The table lists density and mean nearest-neighbour distance for 11 crystals of space group I-4 that contain oxygen, all computed with PET-OMat-S in UPET.

```
crystal    density (g/cm³)  mean nearest-neighbour distance (Å)
ScHf2TaO8              8.8                               2.0082
Zr2HfSiO8              6.6                               1.8937
Hf2VAlO8               7.4                               1.8492
LiFeAsO4               3.5                               1.8152
LiZnAsO4               3.7                               1.8070
SiGeO4                 2.9                               1.6565
LiPbBO4                5.6                               1.6464
LiSnBO4                4.1                               1.6312
LiGeBO4                3.5                               1.6029
LiSiBO4                2.7                               1.5852
BeSO4                  2.4                               1.5066
```

ScHf2TaO8 tops the table in density with 8.8 g/cm³, while BeSO4 sits at the bottom with 2.4 g/cm³. Crystals with a higher density mostly have a larger mean nearest-neighbour distance too. An exception: LiPbBO4 has a higher density than LiFeAsO4 (5.6 g/cm³, 3.5 g/cm³), and still its mean nearest-neighbour distance is smaller (1.6464 Å, 1.8152 Å).